Results for crystals that contain tellurium: minimum direct gap and density

The table lists the minimum direct gap and density of 10 crystals that contain tellurium, calculated with HSE06 in the unnamed code.

```
crystal                minimum direct gap (eV)  density (g/cm³)
Zn2GaAgTe4 (I-42m)                        1.62            5.680
AlGaCu2Te4 (I-4)                          1.68            5.511
Zn2HgTe3 (I2_12_12_1)                     0.62            7.106
MgCdTe2 (P-4m2)                           2.30            4.712
Mg5ZnTe6 (P-31m)                          0.52            5.123
CuAgHgSiTe4 (I-4)                         0.71            6.331
TeO3 (R-3c)                               3.01            6.317
AlGaIn2Te4 (I-42m)                        0.29            5.629
InTe (I4/mcm)                             0.35            6.092
GaInHgTe4 (I-4)                           1.40            6.225
```

Of the crystals in the table, Zn2HgTe3 has the highest density (7.106 g/cm³) and MgCdTe2 has the lowest density (4.712 g/cm³). Comparing the density with the minimum direct gap, no clear pattern appears in these data. The density of TeO3 (6.317 g/cm³) is close to that of GaInHgTe4 (6.225 g/cm³). Their minimum direct gap, however, differs clearly, at 3.01 eV against 1.40 eV. Averaged over the 3 crystals that contain mercury, the density comes to 6.554 g/cm³, compared with 5.581 g/cm³ for the rest. Not all of these crystals are known to exist outside of calculations, and results of this kind do not decide whether they can be made.